# Crystals that contain zinc: effective electron mass, volume per atom, minimum direct gap and density

This table holds effective electron mass, volume per atom, minimum direct gap and density for 8 crystals that contain zinc. The values come from PBEsol calculations in VASP.

```
crystal     structure  electron mass (mₑ)  volume per atom (Å³)  minimum direct gap (eV)  density (g/cm³)
ZnCd2WN4           Pc                 0.7                  14.1                    1.600            7.829
Mg2Zn3CdO6       Pmmm                 0.2                  10.3                    1.246            6.106
Zn2Cd3Te5         R3m                 0.1                  31.7                    0.680            5.801
SrZnAsF        P4/nmm                 0.2                  18.7                    0.675            5.473
ZnCd3S4            Cm                 0.1                  23.3                    1.214            4.725
ZnCdS2O8         Amm2                 0.4                  11.8                    3.675            4.323
MgZn7S8            Pm                 0.2                  19.7                    2.216            3.897
ZnAl6SiN8          Pm                 0.3                  10.4                    2.750            3.655
```

Volume per atom and effective electron mass mostly move in opposite directions here. Compare ZnCd2WN4 and Mg2Zn3CdO6: the volume per atom is 14.1 Å³ against 10.3 Å³, the effective electron mass 0.7 mₑ against 0.2 mₑ, so ZnCd2WN4 combines a larger volume per atom with an effective electron mass that is larger. The volume per atom ranges from 10.3 Å³ for Mg2Zn3CdO6 to 31.7 Å³ for Zn2Cd3Te5.